Crystals of three elements: minimum direct gaps

The following table contains calculated minimum direct gaps for 10 crystals of three elements. The calculations used PBE+D3 as implemented in SIESTA. The crystal structures were relaxed beforehand with r2SCAN, a different method from the one used for these values. Values of the mean atomic mass were not calculated but follow from the composition stated in the formula.

| crystal | structure | mean atomic mass (u) | minimum direct gap (eV) |
|---|---|---|---|
| Zn2As2O7 | C2/m | 35.7 | 2.6 |
| SrSi6N8 | Imm2 | 24.5 | 3.6 |
| K6Si2O7 | P2_1/c | 26.9 | 3.7 |
| MgHg2Te3 | I-4m2 | 134.7 | 0.4 |
| AlIn3N4 | Pm | 53.4 | 0.5 |
| Ga5InN6 | P3m1 | 45.6 | 0.9 |
| In2SeS | Pmn2_1 | 85.2 | 1.6 |
| SiGeO4 | P321 | 27.5 | 4.0 |
| Al4GeO8 | C2/m | 23.7 | 4.0 |
| CaCO3 | Pnma | 20.0 | 4.7 |

- A larger minimum direct gap tends to accompany a lower mean atomic mass, though not in every case.
- Contrary to this tendency, the mean atomic mass of SiGeO4 (27.5 u) is higher than that of SrSi6N8 (24.5 u), even though the minimum direct gap of SiGeO4 (4.0 eV) is larger than that of SrSi6N8 (3.6 eV).
- The largest and smallest values of the minimum direct gap are those of CaCO3 (4.7 eV) and MgHg2Te3 (0.4 eV).